**Point defects in crystals that contain tantalum and their calculated defect formation energy and density of states near the Fermi level**

I used VASP 6.6.1 with PBEsol to calculate the defect formation energy and density of states near the Fermi level of 14 point defects in crystals that contain tantalum, and the table lists the results.

| crystal | crystal structure | defect | defect formation energy (eV) | DOS within 0.4 eV of the Fermi level (states/eV per atom) |
|---|---|---|---|---|
| TaNbVC3 | P3m1 | V vacancy, cell of 23 atoms | 4.84 | 0.332 |
| Ti2TaNbSi8 | Cm | Nb-on-Ti antisite, cell of 24 atoms | 0.63 | 0.415 |
| TaMo | Cmmm | Mo vacancy, cell of 31 atoms | 3.71 | 0.785 |
| ZrHfTaSe6 | – | Se vacancy (next to 2 Ta and 1 Zr), sheet, cell of 26 atoms | 2.36 | 0.344 |
| BaTa3O6 | R3m | O vacancy, cell of 29 atoms | 5.50 | 0.387 |
| TaNbC | P3m1 | Ta vacancy, cell of 26 atoms | 5.24 | 0.467 |
| TaAl10Cu | R-3 | Al vacancy (next to 9 Al and 3 Cu), cell of 35 atoms | 0.32 | 0.396 |
| HfTa4C5 | C2/m | H interstitial, cell of 31 atoms | 1.71 | 0.275 |
| Ta2VC3 | I4/mmm | C vacancy (next to 5 Ta and 1 V), cell of 29 atoms | 0.45 | 0.459 |
| TaNbC2 | Pmma | Nb vacancy, cell of 31 atoms | 5.32 | 0.435 |
| TaMoN2 | P-6m2 | Mo-on-Ta antisite, cell of 36 atoms | 1.22 | 0.435 |
| TaC | NiAs type | C interstitial, cell of 37 atoms | 2.92 | 0.404 |
| TiTaSi4 | Amm2 | Ti vacancy, cell of 29 atoms | 2.00 | 0.324 |
| Ta2WMoN4 | P3m1 | Ta-on-Mo antisite, cell of 32 atoms | -1.27 | 0.279 |

Among these crystals, the defect formation energy reaches its maximum of 5.50 eV for the O vacancy in BaTa3O6 and its minimum of -1.27 eV for the Ta-on-Mo antisite in Ta2WMoN4. In this table, the density of states near the Fermi level and the defect formation energy show no clear relation to each other. The density of states near the Fermi level does not separate the H interstitial in HfTa4C5 and the Ta-on-Mo antisite in Ta2WMoN4 (0.275 states/eV per atom against 0.279 states/eV per atom), but the defect formation energy does, at 1.71 eV and -1.27 eV. The energies listed are those of neutral defects, where atoms are exchanged with the pure elements.